Band gaps across a set of crystals of space group P4mm that contain oxygen

We have now calculated the band gaps for 11 crystals of space group P4mm that contain oxygen, using r2SCAN in VASP 6.6.1, and the results are collected in the table. The crystal structures were relaxed beforehand with PBE. Unlike the other columns, the mean atomic mass comes straight from the formula rather than from the calculations.

```
crystal     mean atomic mass (u)  band gap (eV)
NaSc2NbO6                  30.18          2.301
IrBiO3                     89.84          0.000
Ca2ZrTiO6                  31.52          3.488
InNiO3                     44.30          0.000
BiFeO3                     62.56          1.125
Co2SeI2O                   77.77          0.000
ZrTi2Pb3O9                 63.50          2.202
BaTiO3                     46.64          2.127
Sr2HfTiO6                  49.76          2.207
Mg2TiSnO6                  31.12          2.990
CoIrBi2O6                  76.51          0.000
```

Where the band gap is larger, the mean atomic mass is usually lower. ZrTi2Pb3O9 and InNiO3 go against this. The band gap of ZrTi2Pb3O9 is larger (2.202 eV versus 0.000 eV), but its mean atomic mass, 63.50 u, is higher than the 44.30 u of InNiO3. Averaged over the 5 crystals that contain titanium, the band gap is 2.603 eV. The other crystals average 0.571 eV. As a caveat, this kind of calculation does not show which of these crystals can be made, and some exist only on paper.